Mean nearest-neighbour distance and surface energy of films that contain sulfur

The table lists the mean nearest-neighbour distance and surface energy of 8 films that contain sulfur, as calculated with PET-OMAD-S in UPET 0.3.1.

\begin{tabular}{lrrrr}
\hline
crystal & crystal structure & film & mean nearest-neighbour distance (Å) & surface energy (J/m²) \\
\hline
Cd2SeS(110) & P4/mmm & 5.5 Å & 2.65 & 0.254 \\
LuS(001) & rock salt & 8.0 Å & 2.59 & 0.294 \\
MgHg2SeS2(11-20) & P3m1 & 6.3 Å & 2.47 & 0.344 \\
CdPbSeS(11-20) & R3m & 6.1 Å & 2.60 & 0.363 \\
ZnS(110) & zinc blende & 5.7 Å & 2.27 & 0.545 \\
MgS2(11-20) & R-3m & 15.9 Å & 2.24 & 0.646 \\
RuSbS(001) & P2\_1/c & 11.5 Å & 2.36 & 1.125 \\
Al2CS(11-20) & R-3m & 4.8 Å & 2.03 & 1.720 \\
\hline
\end{tabular}

The mean nearest-neighbour distance is mostly smaller where the surface energy is higher. Against this trend, the mean nearest-neighbour distance of CdPbSeS(11-20) (2.60 Å) is larger than that of LuS(001) (2.59 Å), even though the surface energy of CdPbSeS(11-20) (0.363 J/m²) is higher than that of LuS(001) (0.294 J/m²). Of all entries, the mean nearest-neighbour distance is largest for Cd2SeS(110) (2.65 Å) and smallest for Al2CS(11-20) (2.03 Å).